Calculated maximum atomic spin moment and formation energy of crystals that contain nickel

We ran PBEsol calculations in GPAW 26.7.0 for 15 crystals that contain nickel. The table shows the resulting maximum atomic spin moment and formation energy.

<table>
<tr><th>crystal</th><th>max. spin moment of an atom (μB)</th><th>formation energy (eV/atom)</th></tr>
<tr><td>Fe2Co3Ni3 (Pmc2_1)</td><td>2.641</td><td>−0.04</td></tr>
<tr><td>MnAl4Ni3 (P4/mmm)</td><td>1.978</td><td>−0.56</td></tr>
<tr><td>FeNi2Pt (Pmma)</td><td>2.939</td><td>−0.13</td></tr>
<tr><td>MgZnNi4O8 (I-4)</td><td>0.756</td><td>−1.18</td></tr>
<tr><td>NbMnNiIr (Pmm2)</td><td>2.505</td><td>−0.21</td></tr>
<tr><td>Ta2Co11NiMo2 (Amm2)</td><td>0.323</td><td>−0.19</td></tr>
<tr><td>FeNiW2O8 (P2)</td><td>3.624</td><td>−1.75</td></tr>
<tr><td>Fe3Ni8Pt (Pmmm)</td><td>2.870</td><td>−0.10</td></tr>
<tr><td>CaCoNiBi2 (I-4m2)</td><td>0.753</td><td>−0.10</td></tr>
<tr><td>NiPt (Imm2)</td><td>0.826</td><td>−0.05</td></tr>
<tr><td>CoNiRu (I4mm)</td><td>0.887</td><td>0.14</td></tr>
<tr><td>FeNi3B4 (Cm)</td><td>0.423</td><td>−0.34</td></tr>
<tr><td>CoNi (P2/m)</td><td>1.681</td><td>0.00</td></tr>
<tr><td>FeCo2Ni5 (Pm)</td><td>2.558</td><td>−0.02</td></tr>
<tr><td>Ni2CuPt (P3m1)</td><td>0.751</td><td>0.05</td></tr>
</table>

In maximum atomic spin moment, Ta2Co11NiMo2 sits at the bottom with 0.323 μB. FeNiW2O8 sits at the top with 3.624 μB. The formation energy and the maximum atomic spin moment show no clear relation in this table. The mean maximum atomic spin moment is 2.509 μB for the 6 crystals that contain iron and 1.162 μB for the rest.